# Calculated band gap, density and mean nearest-neighbour distance of crystals of space group Cm

The following entries cover 12 crystals of space group Cm. Their band gap, density and mean nearest-neighbour distance are calculated values, obtained with r2SCAN in VASP 6.6.1. The mean atomic mass requires no calculation beyond the formula itself.

| crystal | mean atomic mass (u) | band gap (eV) | density (g/cm³) | mean nearest-neighbour distance (Å) |
|---|---|---|---|---|
| HfNb5C3N3 | 60.1 | 0.000 | 8.899 | 2.19 |
| TaNbAsP | 94.9 | 0.000 | 9.472 | 2.56 |
| InB2Bi2As | 104.9 | 0.000 | 7.763 | 2.29 |
| Nb3Te5Se | 110.6 | 0.000 | 7.191 | 2.72 |
| Si3Ge2Sn | 58.0 | 0.276 | 4.157 | 2.42 |
| Cd4HgTe2Se3 | 114.2 | 0.552 | 6.029 | 2.70 |
| Pb2SeS | 131.4 | 0.698 | 7.472 | 2.87 |
| ZnIn2Te3Se | 108.1 | 1.008 | 5.479 | 2.60 |
| BaSrSb2O6 | 56.4 | 1.112 | 6.337 | 2.15 |
| Ga5AsP4 | 54.7 | 1.752 | 4.388 | 2.37 |
| NaLiY2Se4 | 65.5 | 1.795 | 4.482 | 2.80 |
| Sr4IBr7 | 86.4 | 4.671 | 3.643 | 3.07 |

There is a general tendency for the density to be lower in crystals with a larger band gap. One exception is BaSrSb2O6: its band gap of 1.112 eV is larger than the 0.276 eV of Si3Ge2Sn, but its density, 6.337 g/cm³, is higher than that of Si3Ge2Sn, 4.157 g/cm³. Splitting the table gives a mean band gap of 0.000 eV for the 3 crystals that contain niobium and of 1.318 eV for all others.